Listed below are 18 films with (110) faces with their surface energy and ionisation energy, as obtained from PBEsol calculations in Quantum ESPRESSO.

| crystal | crystal structure | film | surface energy (J/m²) | ionisation energy (eV) |
|---|---|---|---|---|
| CsCl(110) | rock salt | 9.7 Å | 0.2 | 5.6 |
| ZnCd2Te3(110) | Cmc2_1 | 4.4 Å | 0.2 | 5.7 |
| CaCl2(110) | fluorite | 9.4 Å | 0.3 | 6.3 |
| CdSe(110) | zinc blende | 4.3 Å | 0.3 | 5.7 |
| LiAgTe(110) | half-Heusler | 11.5 Å | 0.3 | 4.3 |
| CdSnAs2(110) | I-42d | 8.6 Å | 0.5 | 4.9 |
| ZrTiO4(110) | C2/m | 3.6 Å | 0.6 | 7.6 |
| Ga2InP3(110) | Cmc2_1 | 11.6 Å | 0.7 | 5.4 |
| YVO4(110) | I4_1/amd | 10.0 Å | 0.8 | 7.6 |
| TiO2(110) | rutile | 9.8 Å | 0.9 | 7.4 |
| SrO(110) | rock salt | 3.6 Å | 0.9 | 3.3 |
| GaAgO2(110) | I-42d | 7.2 Å | 1.0 | 6.1 |
| ZrHfO4(110) | I4_1/a | 7.1 Å | 1.1 | 5.8 |
| Sc4AlN5(110) | I4/mmm | 4.4 Å | 1.3 | 3.5 |
| ZnO(110) | rock salt | 6.0 Å | 1.5 | 5.2 |
| Mg4ZnO5(110) | I4/m | 18.9 Å | 1.7 | 4.8 |
| Ti2C(110) | Fd-3m | 4.3 Å | 2.1 | 3.8 |
| BN(110) | zinc blende | 8.9 Å | 3.2 | 6.7 |

The surface energy and the ionisation energy appear to be unrelated for the crystals listed here. The average surface energy differs between the 3 crystals that contain cadmium (0.3 J/m²) and the rest of the table (1.1 J/m²).